The following change in volume per atom, distance to the site's neighbours and maximum gap near the Fermi level values were obtained from VASP 6.6.1 calculations with PBEsol. The set comprised 13 point defects in crystals that contain silicon.

```
crystal     crystal structure                                          defect  change in volume (%)  mean distance to neighbours (Å)  max. gap near the Fermi level (eV)
SiGe2SnO8                  C2                      Al-doped, cell of 24 atoms                  2.35                           1.7514                                2.88
HfSiO4               I4_1/amd                      Sn-doped, cell of 36 atoms                  0.10                           2.1934                                3.28
SiC                      Imm2  12.5% N, −3% biaxial strain in the (110) plane                 -0.21                           1.8911                                0.47
Si11Ge5                    Pm                      Sb-doped, cell of 32 atoms                  1.12                           2.5847                                0.34
Si5SnN8                    Pm                                         4.17% O                  1.21                           1.6952                                1.62
Si3Ge2SnN8                 Pm                      Cr-doped, cell of 28 atoms                  0.34                           1.8352                                0.66
AlAgSiO4                  I-4                       B-doped, cell of 35 atoms                 -3.69                           1.4802                                2.06
Si3SnO8                  Cmmm                       N-doped, cell of 48 atoms                  0.36                           1.8698                                2.03
Si4SnC5                    Cm                      Al-doped, cell of 30 atoms                  0.98                           2.0016                                1.02
Mg2SiSnN4                 I-4                                           25% S                 17.75                           2.2967                                0.88
Si5Sn                   I-4m2                      Bi-doped, cell of 30 atoms                  0.39                           2.6542                                0.21
Si14GeSn                P-42m                      Sb-doped, cell of 32 atoms                  1.43                           2.5926                                0.21
Si                    diamond                                        3.12% Sb                  1.42                           2.5704                                0.36
```

Crystals with a larger maximum gap near the Fermi level generally had a smaller distance to the site's neighbours. Sn-doped HfSiO4 and Si5SnN8 with 4.17% O went against this trend. Sn-doped HfSiO4 had the larger maximum gap near the Fermi level of the two (3.28 eV against 1.62 eV), yet its distance to the site's neighbours was larger: 2.1934 Å against 1.6952 Å. The tendency also failed for Al-doped Si4SnC5 compared with Cr-doped Si3Ge2SnN8. The maximum gap near the Fermi level was larger for Al-doped Si4SnC5, at 1.02 eV against 0.66 eV for Cr-doped Si3Ge2SnN8, and yet the distance to the site's neighbours of Al-doped Si4SnC5, at 2.0016 Å, was larger than the 1.8352 Å of Cr-doped Si3Ge2SnN8. A mean maximum gap near the Fermi level of 2.56 eV was found for the 4 crystals that contain oxygen, compared with 0.64 eV for the remainder.